Table of maximum zone-centre phonon frequency without LO shift, volume per atom and minimum optical phonon frequency for crystals that contain arsenic

This page lists the maximum zone-centre phonon frequency without LO shift, volume per atom and minimum optical phonon frequency of 14 crystals that contain arsenic. I calculated all values with PBEsol in VASP 6.6.1.

| crystal | structure | max. phonon at Γ, no LO shift (cm⁻¹) | volume per atom (Å³) | min. optical phonon at Γ (cm⁻¹) |
|---|---|---|---|---|
| Sr2Au2AsP | P-6m2 | 198.78 | 23.32 | 56.2 |
| In5Sb3As2 | R3m | 205.28 | 32.03 | 24.2 |
| Ga3Sb2As | Imm2 | 251.23 | 26.50 | 49.0 |
| WAs2 | I4/mcm | 252.35 | 16.53 | 99.2 |
| ZnCdAsI | R3m | 254.57 | 30.28 | 36.5 |
| In4SbAs2P | P-42m | 284.30 | 29.02 | 45.7 |
| GaIn4As4P | Imm2 | 309.91 | 26.49 | 43.5 |
| AlIn2BiAs2 | Cm | 335.65 | 29.09 | 30.2 |
| Ga4InAs2P3 | Cm | 365.46 | 22.07 | 54.3 |
| Nb3AsP2 | Fdd2 | 399.88 | 16.06 | 129.4 |
| AlIn2As2N | Imm2 | 423.06 | 21.05 | 43.0 |
| Nb2V2Si4As3P | I4mm | 523.60 | 14.70 | 117.0 |
| AlGa2AsN2 | P3m1 | 641.45 | 14.29 | 58.2 |
| AsO2 | C2/c | 785.88 | 10.51 | 89.1 |

Of all entries, In5Sb3As2 has the largest volume per atom, at 32.03 Å³, and AsO2 has the smallest, at 10.51 Å³. As a rule, the higher the minimum optical phonon frequency, the smaller the volume per atom, although the trend is not strict.

Ga3Sb2As does not fit the trend. Compared with AlIn2As2N, its minimum optical phonon frequency is higher (49.0 cm⁻¹ against 43.0 cm⁻¹), while its volume per atom is larger (26.50 Å³ against 21.05 Å³). Nb3AsP2 and AsO2 likewise do not fit. Of the two, Nb3AsP2 has the higher minimum optical phonon frequency, 129.4 cm⁻¹ as opposed to 89.1 cm⁻¹, yet I get a volume per atom of 16.06 Å³ for Nb3AsP2, which is larger than the 10.51 Å³ of AsO2. Of the entries, 3 contain antimony. Their mean volume per atom is 29.18 Å³, while the other crystals come to 20.40 Å³.